## Crystals that contain nickel: calculated formation energy, longitudinal speed of sound and shear modulus

The following table gives calculated formation energy, longitudinal speed of sound and shear modulus for 12 crystals that contain nickel. The calculations used PET-OMat-S and were carried out in UPET.

| crystal | formation energy (eV/atom) | longitudinal speed of sound (km/s) | shear modulus (GPa) |
|---|---|---|---|
| ThNiPb (P-62m) | -0.369 | 3.314 | 30.2 |
| ZrNiPt2Ge4 (Pm) | -0.409 | 3.872 | 23.6 |
| CoNiSn2 (Pnnm) | -0.137 | 4.483 | 44.1 |
| Ni2PdPt (I-4m2) | -0.028 | 4.641 | 65.8 |
| Co2NiSn2S2 (C2/m) | -0.357 | 4.649 | 46.2 |
| TiNi2W (P4/mmm) | -0.134 | 5.113 | 70.0 |
| MgNi4Ge (P-6m2) | -0.169 | 5.150 | 38.5 |
| Co2Ni8PdPt (Pm) | 0.004 | 5.387 | 84.0 |
| Mn2CoNi (Pmm2) | 0.046 | 5.466 | 97.0 |
| Co5NiRu2 (P4/mmm) | 0.129 | 5.679 | 108.3 |
| FeNi3 (Cu3Au type) | -0.086 | 5.739 | 95.2 |
| Co2Ni3 (Immm) | 0.000 | 5.896 | 96.9 |

Sorting by formation energy and by shear modulus gives broadly similar orders, since crystals with a higher formation energy tend to have a higher shear modulus. A counterexample: CoNiSn2 (formation energy -0.137 eV/atom, shear modulus 44.1 GPa) and Co2NiSn2S2 (formation energy -0.357 eV/atom, shear modulus 46.2 GPa). The formation energy of CoNiSn2 is higher, yet its shear modulus is lower. The formation energy spans a range from -0.409 eV/atom for ZrNiPt2Ge4 up to 0.129 eV/atom for Co5NiRu2.

Calculations of this kind do not tell us whether all of these crystals can be made, and some of them exist only on paper.